**Volume per atom, density and effective hole mass across crystals that contain oxygen**

Using CP2K 2026.2 with PBEsol, the volume per atom, density and effective hole mass were calculated for 9 crystals that contain oxygen, and the results are collected below.

| crystal | structure | volume per atom (Å³) | density (g/cm³) | hole mass (mₑ) |
|---|---|---|---|---|
| KYSO | P2/m | 21.7 | 3.37 | 0.518 |
| GeSnO4 | P312 | 20.7 | 3.42 | 2.876 |
| TiO2 | Pnma | 16.6 | 2.66 | 2.759 |
| La2ScAlO6 | Cm | 15.2 | 4.85 | 2.246 |
| NaLaHfSnO6 | I-4 | 13.1 | 7.02 | 1.613 |
| MgWO4 | I4_1/amd | 12.8 | 5.90 | 4.124 |
| TiCd2SnO6 | R3 | 12.6 | 6.42 | 1.177 |
| LuScTaNbO8 | P2 | 11.9 | 7.24 | 2.576 |
| Hf2SiSnO8 | Immm | 11.3 | 7.77 | 1.576 |

In terms of density, Hf2SiSnO8 (7.77 g/cm³) and TiO2 (2.66 g/cm³) mark the two ends of the range. As a rule, though not without exception, the crystals with a larger volume per atom show a lower density. The tendency does not hold for KYSO compared with TiO2. Although the volume per atom of KYSO is larger, 21.7 Å³ as opposed to 16.6 Å³, its density of 3.37 g/cm³ is higher than the 2.66 g/cm³ of TiO2. The higher density of KYSO relative to TiO2 arises despite its larger volume per atom. The explanation lies wholly in the mean atomic mass, which is 44 u for KYSO and 27 u for TiO2.